# Calculated ionisation energy, electron affinity and band gap for films that contain gallium

The following table covers 9 films that contain gallium. It shows their calculated ionisation energy, electron affinity and band gap, obtained with revTPSS in VASP 6.6.1. The atomic positions and cell shapes had already been relaxed with PBE. The present calculations start from those structures.

```
crystal,crystal structure,film,ionisation energy (eV),electron affinity (eV),band gap (eV)
ScGaN2(010),Pmmn,6.7 Å,4.15,2.48,1.665
MgScGaO4(11-20),R3m,6.7 Å,5.84,2.62,3.226
Sc2GaN3(10-10),P-3m1,5.5 Å,5.26,3.21,2.047
GaInP2(100),Pmn2_1,8.1 Å,5.46,3.65,1.805
Ga2O3(0001),R-3c,4.5 Å,6.17,3.78,2.394
Ga3InAs4(010),Cm,10.4 Å,5.07,4.00,1.068
AlGa2As3(010),Imm2,12.2 Å,5.15,4.17,0.981
AlGa2Sb2As(100),Imm2,8.6 Å,4.73,4.18,0.550
YSc2GaN4(110),–,"10 Å, Ga at the surface",4.71,4.42,0.292
```

The electron affinity and the band gap tend to move in opposite directions. A crystal with a larger electron affinity usually has a smaller band gap. The tendency does not hold everywhere. Take Ga2O3(0001) and ScGaN2(010). The electron affinity of Ga2O3(0001) is 3.78 eV and that of ScGaN2(010) is 2.48 eV, so Ga2O3(0001) has the larger electron affinity. Even so, the band gap of Ga2O3(0001) is larger than that of ScGaN2(010), 2.394 eV compared with 1.665 eV. Averaged over the 3 crystals that contain arsenic, the band gap is 0.866 eV. Averaged over all other crystals, it is 1.905 eV.